This table gives calculated volume per atom and density for 18 crystals of space group P3m1 that contain nitrogen. The calculations used MACE-MPA-0 and were run in MACE 0.3.16. No calculation was needed for the mean atomic mass. It is fixed by each formula.

```
crystal     volume per atom (Å³)  mean atomic mass (u)  density (g/cm³)
ScAl2BN4                   10.43                 20.72              3.3
YAl3N4                     12.44                 28.23              3.8
Sc4InBN6                   13.50                 32.46              4.0
Al3In3P4N2                 19.79                 48.11              4.0
Al5Ga5C6N2                 11.95                 32.42              4.5
Al2In4P3N3                 18.85                 54.02              4.8
GaB2N3                      7.60                 22.23              4.9
AlIn2As2N                  22.49                 70.08              5.2
CdSiSbN                    21.65                 69.07              5.3
ScIn2BN4                   13.34                 42.68              5.3
GaIn2As2N                  22.64                 77.20              5.7
HfV5CN5                     9.60                 42.94              7.4
ZrTaNb4N6                  11.13                 60.65              9.1
TaGaN2                     12.53                 69.67              9.2
ZrHfMo4N6                  10.85                 61.46              9.4
Hf2TiNb3N6                 10.99                 63.97              9.7
HfMo5CN5                   10.43                 61.69              9.8
HfNbN                      14.46                 95.13             10.9
```

There is a clear tendency here. Where the density is higher, the mean atomic mass is usually higher too. Compare ZrTaNb4N6 and AlIn2As2N. The density is 9.1 g/cm³ for ZrTaNb4N6 and 5.2 g/cm³ for AlIn2As2N, so ZrTaNb4N6 has the higher density. Still, its mean atomic mass of 60.65 u is lower than the 70.08 u of AlIn2As2N. Why is AlIn2As2N less dense than ZrTaNb4N6 when its atoms are heavier? Each atom in AlIn2As2N occupies 22.49 Å³, against 11.13 Å³ in ZrTaNb4N6, and that outweighs the extra mass. Averaged over the 3 crystals that contain niobium, the density is 9.9 g/cm³. For the others it is 5.8 g/cm³. The range of density runs from 3.3 g/cm³ for ScAl2BN4 up to 10.9 g/cm³ for HfNbN.